Calculated formation energy, mean nearest-neighbour distance and band gap for crystals that contain boron

This report covers 10 crystals that contain boron. Their formation energy, mean nearest-neighbour distance and band gap were obtained from PBE+D3(BJ) calculations carried out with SIESTA 5.4.2. The mean atomic mass is not a calculated property here. It is taken straight from the composition given by the formula. Keep in mind that PBE+D3(BJ) tends to give band gaps below the measured values.

| crystal | mean atomic mass (u) | formation energy (eV/atom) | mean nearest-neighbour distance (Å) | band gap (eV) |
|---|---|---|---|---|
| GaBAsN (P-6m2) | 42.37 | 0.1631 | 1.91 | 0.00 |
| InBSbP (R3m) | 69.59 | 0.1179 | 2.20 | 0.57 |
| Ga3B3Sb4As2 (Cm) | 73.21 | 0.1522 | 2.30 | 0.00 |
| Ga4BAs5 (R3m) | 66.43 | −0.1472 | 2.36 | 0.00 |
| NaBF4 (Cmcm) | 18.30 | −3.0810 | 1.57 | 8.07 |
| Zn3GaBN4 (Cc) | 36.97 | −0.2097 | 1.77 | 0.72 |
| InBAsP (R3m) | 57.88 | 0.1248 | 2.16 | 0.21 |
| B3PN2 (Imm2) | 15.24 | −0.7639 | 1.64 | 0.64 |
| Zn6AlGa2BN8 (P1) | 37.87 | −0.2939 | 1.82 | 0.87 |
| B3P2N (Imm2) | 18.06 | −0.5180 | 1.72 | 0.71 |

If you compare two crystals from the table, the one with the larger band gap usually has the lower formation energy. An example that breaks the trend is Zn3GaBN4, which has a larger band gap than B3PN2 (0.72 eV and 0.64 eV) but a formation energy that is higher (−0.2097 eV/atom and −0.7639 eV/atom). Another exception appears when InBAsP is compared with Ga4BAs5. Although InBAsP has the larger band gap of the two (0.21 eV versus 0.00 eV), its formation energy of 0.1248 eV/atom is higher than the value of −0.1472 eV/atom found for Ga4BAs5.